## Table of minimum direct gap, mean nearest-neighbour distance and electron affinity for films that contain copper

The minimum direct gap, mean nearest-neighbour distance and electron affinity of 11 films that contain copper were obtained from HSE06 calculations run in the unnamed code, and the results are tabulated here.

```
crystal,crystal structure,film,minimum direct gap (eV),mean nearest-neighbour distance (Å),electron affinity (eV)
AlCuO2(10-10),P6_3/mmc,4.9 Å,4.05,1.833,2.6
CuScO2(11-20),R-3m,4.8 Å,3.40,1.875,1.6
Ba2Cu2O3(100),C2/m,12.9 Å,3.47,1.984,1.2
Cu2SiS3(110),Cmc2_1,16.3 Å,2.86,2.160,3.5
Sr2ZnCu2S2O2(100),I4/mmm,4.0 Å,1.10,2.209,1.6
SrCu2SiS4(100),I-42m,12.3 Å,2.61,2.285,3.0
Cu2GeSe2S(100),Cmc2_1,11.5 Å,1.50,2.294,4.0
CaCu2S2(11-20),P-3m1,3.8 Å,2.38,2.345,2.3
Mg2InCuS4(100),I-42m,11.2 Å,2.53,2.393,3.4
HfCu2Se3(110),C2/m,11.2 Å,1.80,2.413,4.2
Al2CuAgTe4(100),I-42m,12.1 Å,1.43,2.580,4.3
```

Where the minimum direct gap was larger, the mean nearest-neighbour distance was usually smaller. Mg2InCuS4(100) and Sr2ZnCu2S2O2(100) went against this. With a minimum direct gap of 2.53 eV, Mg2InCuS4(100) exceeded Sr2ZnCu2S2O2(100), at 1.10 eV, yet the mean nearest-neighbour distance of Mg2InCuS4(100) was 2.393 Å and thus larger than the 2.209 Å of Sr2ZnCu2S2O2(100). The 4 crystals that contain oxygen had a mean minimum direct gap of 3.00 eV, the others one of 2.16 eV.